The table lists the electron affinity and minimum direct gap of 9 films with (11-20) faces. All values were calculated with HISS in the unnamed plane-wave code. The structures used here come from an earlier relaxation with r2SCAN.

```
crystal            crystal structure    film  electron affinity (eV)  minimum direct gap (eV)
ZnMoN2(11-20)               P6_3/mmc   7.2 Å                   3.351                     1.12
Ca2SF2(11-20)                  P-3m1   9.7 Å                   1.199                     4.31
Ga4BSb2As3(11-20)                R3m   6.0 Å                   4.713                     0.78
PbTe(11-20)                NiAs type  13.5 Å                   3.812                     1.25
GaInF6(11-20)                    R-3  12.9 Å                   5.498                     6.73
MgZn2N2(11-20)                 P-3m1   8.3 Å                   3.694                     1.69
Al3InBAs5(11-20)                 R3m   7.9 Å                   3.938                     2.02
Al3GaP2N2(11-20)                P3m1   8.7 Å                   3.475                     2.33
CuSiAsS(11-20)                   R3m   3.8 Å                   3.823                     2.29
```

No crystal in the table has an electron affinity above that of GaInF6(11-20), which is 5.498 eV. No crystal has one below that of Ca2SF2(11-20), which is 1.199 eV. There is no clear link between the minimum direct gap and the electron affinity in this set. The mean electron affinity is 4.562 eV for the 3 crystals that contain gallium. It is 3.303 eV for the others.